We calculated the surface energy, electron affinity and band gap of 10 films that contain oxygen with PBEsol, using Quantum ESPRESSO, and list them in the following table.

\begin{tabular}{lrrrrr}
\hline
crystal & crystal structure & film & surface energy (J/m²) & electron affinity (eV) & band gap (eV) \\
\hline
AlInCu2O4(10-10) & P-3m1 & 10.6 Å & 0.546 & 4.5 & 0.47 \\
MgZnO2(100) & Pmmn & 7.5 Å & 1.955 & 4.1 & 0.63 \\
GaInO3(11-20) & R3c & 7.9 Å & 1.279 & 5.5 & 1.45 \\
AlInO3(11-20) & R3c & 7.7 Å & 1.406 & 4.8 & 1.81 \\
Na3PN2O6(010) & Imm2 & 5.2 Å & 0.211 & 2.7 & 2.41 \\
LaYO3(010) & C2/m & 7.6 Å & 1.178 & 1.4 & 2.80 \\
TiSnO4(100) & I-4m2 & 3.8 Å & 0.662 & 4.9 & 2.90 \\
ZrZnO3(11-20) & R3c & 7.9 Å & 1.220 & 3.3 & 3.21 \\
LiAlO2(11-20) & R-3m & 7.0 Å & 2.227 & 2.4 & 3.28 \\
YOF(100) & P4/nmm & 7.6 Å & 1.014 & 1.3 & 4.07 \\
\hline
\end{tabular}

Na3PN2O6(010) sits at the bottom of the surface energy range with 0.211 J/m², and LiAlO2(11-20) at the top with 2.227 J/m². Within these crystals, the band gap gives little guide to the surface energy.